## Survey of volume per atom and density across crystals of space group Pm-3m

The volume per atom and density tabulated here were calculated for 9 crystals of space group Pm-3m. The calculations used PBE and were run in the unnamed code. The column for mean atomic mass follows from each formula alone and is independent of the calculations.

```
crystal  volume per atom (Å³)  density (g/cm³)  mean atomic mass (u)
Ta                      20.71            14.51                180.95
La3O2                   22.98             6.49                 89.75
Cu3O2                   11.55             6.40                 44.53
SbSe4                   25.92             5.61                 87.53
ScTi3N3                 11.39             4.80                 32.94
Be3Te2                  21.89             4.28                 56.45
Cs5O3                   35.52             4.16                 89.07
AlO                     10.31             3.46                 21.49
Si3N2                   13.28             2.81                 22.45
```

The volume per atom and the mean atomic mass broadly rise together: entries whose volume per atom is larger mostly have a mean atomic mass that is higher too. One departure from the trend involves SbSe4 and Ta. The volume per atom is 25.92 Å³ for SbSe4 and 20.71 Å³ for Ta, whereas the mean atomic mass is 87.53 u and 180.95 u respectively, so the mean atomic mass of SbSe4 is lower despite its larger volume per atom. The largest volume per atom in the table belongs to Cs5O3 (35.52 Å³). The smallest volume per atom belongs to AlO (10.31 Å³). Volumes from PBE tend to be a little larger than measured ones, which makes the densities slightly low.